Crystals that contain tin: volume per atom and elastic constant C13

For this comparison I took 9 crystals that contain tin and calculated their volume per atom and elastic constant C13 with PET-OMat-S+D3(BJ), using UPET 0.3.1. The mean atomic mass in the table follows from the formula alone, not from any calculation.

```
crystal     structure  volume per atom (Å³)  C13 (GPa)  mean atomic mass (u)
Na2MoSnO6         R-3                11.791      86.63                  35.7
SiSnC2         P6_3mc                13.080      57.24                  42.7
PtSn2SeS5        P3m1                21.073      19.02                  74.6
Sn4SeS7          P3m1                23.062      10.66                  64.9
GeSn3Se4S4       P3m1                23.353      15.76                  72.7
Sn3Se5S          P31m                25.259      19.14                  87.0
Si6GeSn5         P3m1                26.217      15.20                  69.6
ZnSnSe2           R3m                26.856      10.21                  85.5
GeSnAs2           R3m                29.482       8.06                  85.3
```

The volume per atom and the elastic constant C13 largely move against each other: the larger the one, the lower the other, as a rule. Sn3Se5S and Sn4SeS7 break the pattern. With 25.259 Å³, Sn3Se5S has the larger volume per atom (against 23.062 Å³ for Sn4SeS7), while its elastic constant C13 of 19.14 GPa is higher than the 10.66 GPa of Sn4SeS7. If I separate the 5 crystals that contain selenium from the others, their mean elastic constant C13 comes to 14.96 GPa, compared with 41.78 GPa. If I sort the table by elastic constant C13, Na2MoSnO6 comes out on top at 86.63 GPa and GeSnAs2 at the bottom at 8.06 GPa.